For 9 films with (001) faces, the work function and mean nearest-neighbour distance were calculated with PBEsol, using the unnamed plane-wave code, and the results are collected in the following table.

\begin{tabular}{lrrrr}
\hline
crystal & crystal structure & film & work function (eV) & mean nearest-neighbour distance (Å) \\
\hline
YbTe(001) & – & 12 Å, Yb at the surface & 3.20 & 3.04 \\
Th2CoPt(001) & – & 8 Å, Pt at the surface & 3.57 & 2.72 \\
HfTa2Si6(001) & C222 & 13.3 Å & 4.25 & 2.57 \\
TaTeS(001) & I-4m2 & 15.7 Å & 4.74 & 2.55 \\
W2MoSi6(001) & C222 & 13.2 Å & 4.33 & 2.50 \\
OsSi(001) & P2\_13 & 9.5 Å & 4.93 & 2.37 \\
Ni3Se4(001) & C2/m & 5.3 Å & 5.18 & 2.21 \\
Ta4NbC4(001) & I4/m & 6.7 Å & 3.65 & 2.13 \\
HfVO4(001) & P2\_1 & 14.9 Å & 2.75 & 1.96 \\
\hline
\end{tabular}

YbTe(001) stands at the upper end of the range, with a mean nearest-neighbour distance of 3.04 Å, and HfVO4(001) at the lower end, with 1.96 Å. In these data, knowledge of the work function gives little indication of the mean nearest-neighbour distance.